For 13 crystals of space group I4/mmm, maximum atomic spin moments were calculated with HSE06, using the unnamed plane-wave code. The results are tabulated below. Before this step, each structure was relaxed with PBEsol. Mean atomic mass follows directly from composition and needs no calculation.

```
crystal,mean atomic mass (u),max. spin moment of an atom (μB)
MnN,34,3.57
TiIn2Co5N2,60,1.40
NiPt2,150,1.31
CoNi8,59,2.17
Sr2VO4,41,0.81
CoPt2,150,2.37
Ba2CoAg2Se2O2,82,2.66
BaMnSn2,107,4.15
Sr2MnO4,42,2.55
BaMn2Pb2,132,4.40
CrN,33,2.34
Nb4VN5,49,1.54
Ba2CoCu2Se2O2,72,2.62
```

Sorting by maximum atomic spin moment gives no recognisable pattern in mean atomic mass. The largest maximum atomic spin moment in the table belongs to BaMn2Pb2 (4.40 μB), the smallest to Sr2VO4 (0.81 μB). Compare CoPt2 and CrN: maximum atomic spin moment nearly equal at 2.37 μB and 2.34 μB, mean atomic mass well apart at 150 u and 33 u.